PBEsol calculations in the unnamed plane-wave code give the density and maximum zone-centre phonon frequency without LO shift shown below for 10 crystals of space group C2/m.

| crystal | density (g/cm³) | max. phonon at Γ, no LO shift (cm⁻¹) |
|---|---|---|
| CoPt2Rh | 16.675 | 232 |
| VW3Si6Ge2 | 9.347 | 411 |
| Y2ScAu3O6 | 8.255 | 661 |
| AlWSe4 | 7.040 | 344 |
| BaW2Se6 | 6.566 | 280 |
| Y3InN4 | 6.532 | 560 |
| Sr2MgB2Se6 | 4.411 | 755 |
| Sr2MgB2O6 | 4.278 | 1261 |
| ZrSiO4 | 4.190 | 1032 |
| Sr2MgB2S6 | 3.047 | 862 |

Where the maximum zone-centre phonon frequency without LO shift is higher, the density is usually lower. One case against the tendency is VW3Si6Ge2 versus BaW2Se6: maximum zone-centre phonon frequency without LO shift 411 cm⁻¹ against 280 cm⁻¹, but density 9.347 g/cm³ against 6.566 g/cm³, so the density of VW3Si6Ge2 is higher.

Compared with Sr2MgB2S6, Sr2MgB2O6 too has a higher maximum zone-centre phonon frequency without LO shift (1261 cm⁻¹ to 862 cm⁻¹) and yet a higher density (4.278 g/cm³ to 3.047 g/cm³). The maximum zone-centre phonon frequency without LO shift spans from 232 cm⁻¹ for CoPt2Rh to 1261 cm⁻¹ for Sr2MgB2O6. The 3 crystals that contain oxygen have a mean maximum zone-centre phonon frequency without LO shift of 985 cm⁻¹, the others one of 492 cm⁻¹. Down the group, the maximum zone-centre phonon frequency without LO shift falls at each step: Sr2MgB2O6 1261 cm⁻¹, Sr2MgB2S6 862 cm⁻¹, Sr2MgB2Se6 755 cm⁻¹.